**Computed net spin moment per atom and degree of spin polarisation near the Fermi level of crystals that contain silicon**

Below are net spin moment per atom and degree of spin polarisation near the Fermi level of 11 crystals that contain silicon. They come from PBE calculations run in VASP. Structure relaxation was done separately, with PBEsol.

```
crystal      structure  net moment per atom (μB)  degree of spin polarisation (%)
Fe3Si            Pm-3n                       1.5                                5
MnCo2Si        Heusler                       1.3                               99
Fe3Si            Fm-3m                       1.2                                3
LaMnSi2           Cmcm                       0.5                               18
VPdPtSi         Pmc2_1                       0.3                               30
CrMoSi2           P2_1                       0.3                               14
CoPdSi            Amm2                       0.2                               34
Sc2CoSiN4        P-6m2                       0.1                               15
FeMoSi2           P2_1                       0.1                                4
Co2Pd4Si3         Amm2                       0.1                               21
Pd3Ru3Si2Ge        P-6                       0.1                                1
```

Averaged over the 3 crystals that contain iron, the net spin moment per atom is 0.9 μB. The remaining crystals give 0.4 μB. No clear pattern links the degree of spin polarisation near the Fermi level to the net spin moment per atom in this set.